**Computed elastic constant C11, elastic constant C44 and elastic constant C12 for a set of crystals that contain carbon**

The following table reports the elastic constant C11, elastic constant C44 and elastic constant C12 of 6 crystals that contain carbon. All values were computed at the MACE-MPA-0 level with MACE.

| crystal | C11 (GPa) | C44 (GPa) | C12 (GPa) |
|---|---|---|---|
| Sc2Hf3C4O (R3m) | 412.4 | 129.4 | 113.69 |
| ZrHfCN (P3m1) | 466.6 | 99.9 | 167.00 |
| Zr2CO (P4/mmm) | 401.0 | 93.1 | 207.83 |
| Mn6Hg2CN (P4/mmm) | 198.2 | 86.4 | 75.62 |
| TiVC (P3m1) | 341.9 | 45.5 | 115.66 |
| CaPbC2O6 (R-3) | 131.4 | 25.0 | 60.01 |

In general, a higher elastic constant C11 is accompanied by a higher elastic constant C12. Not all crystals follow this pattern. The elastic constant C11 is higher for Sc2Hf3C4O (412.4 GPa) than for Zr2CO (401.0 GPa), whereas the elastic constant C12 of Sc2Hf3C4O (113.69 GPa) is lower than that of Zr2CO (207.83 GPa). The elastic constant C12 is highest for Zr2CO (207.83 GPa) and lowest for CaPbC2O6 (60.01 GPa).

Whether each of these crystals can actually be prepared lies outside the scope of such calculations, and several of them are known only as hypothetical structures.